### Calculated band gaps for crystals that contain sodium

This record gives calculated band gaps for 8 crystals that contain sodium. The calculations were run in GPAW 26.7.0 with PBEsol. The mean atomic mass listed was obtained from the formula of each crystal.

```
crystal       structure  band gap (eV)  mean atomic mass (u)
NaLiSe           P4/nmm          2.440                 36.30
Na3I2Cl            C2/c          3.585                 59.70
NaTa2O6           Fd-3m          0.000                 53.43
NaTiSnBiO6           R3          2.270                 49.45
NaHfAl4              Pm          0.000                 51.57
NaAg2       cubic Laves          0.000                 79.58
Na2CaZrO4          C2/m          3.613                 30.16
Na3ScF6          P2_1/c          6.952                 22.79
```

As a rule, where the band gap was larger, the mean atomic mass was lower. The trend did not hold for Na3I2Cl compared with NaTiSnBiO6. Although Na3I2Cl had the larger band gap (3.585 eV versus 2.270 eV), its mean atomic mass (59.70 u) was higher than that of NaTiSnBiO6 (49.45 u). Na3I2Cl (3.585 eV) and Na2CaZrO4 (3.613 eV) were nearly equal in band gap. The mean atomic mass, however, was 59.70 u for Na3I2Cl and 30.16 u for Na2CaZrO4.

The PBEsol band gaps were expected to be somewhat smaller than measured ones, as is usual for this method.